# Table of mean nearest-neighbour distance and surface energy, films with (010) faces

Listed here are 16 films with (010) faces together with their mean nearest-neighbour distance and surface energy, each calculated with PET-OMat-S in UPET.

```
crystal,crystal structure,film,mean nearest-neighbour distance (Å),surface energy (J/m²)
Ni2AgAu(010),C2/m,4.2 Å,2.5216,1.278
La2AuPt(010),Amm2,5.9 Å,2.9575,0.861
Ta3WO8(010),Cmmm,10.6 Å,1.9713,1.210
NiSb2(010),Pnnm,15.7 Å,2.5317,0.722
Mg2SnO4(010),Pbam,14.7 Å,2.0127,0.909
TiRuO4(010),Cmmm,6.7 Å,1.8898,0.453
ZrHfCo4Si4(010),C2/m,3.7 Å,2.3193,2.254
Sc3AlInN5(010),Imm2,4.5 Å,2.1374,0.906
ZnGeN2(010),P2_1/c,15.9 Å,1.8916,1.227
Na6ZnSn2(010),C2/m,8.2 Å,2.9498,0.341
SrN6(010),Fddd,11.5 Å,1.3926,0.285
Ge4SnTe4S(010),Cm,8.4 Å,2.6977,0.199
TaSiGe(010),Fdd2,6.5 Å,2.6181,1.736
HfTi2(010),C2/m,9.2 Å,2.7959,1.750
Nb2AsP(010),Imm2,3.4 Å,2.4680,1.816
W3Mo2(010),Fmmm,9.0 Å,2.6728,3.037
```

- The surface energy ranges from 0.199 J/m² for Ge4SnTe4S(010) to 3.037 J/m² for W3Mo2(010).
- No clear relation between the mean nearest-neighbour distance and the surface energy is apparent in this table.
- Taking the 3 crystals that contain tin as a group gives a mean surface energy of 0.483 J/m², compared with 1.349 J/m² for the rest of the table.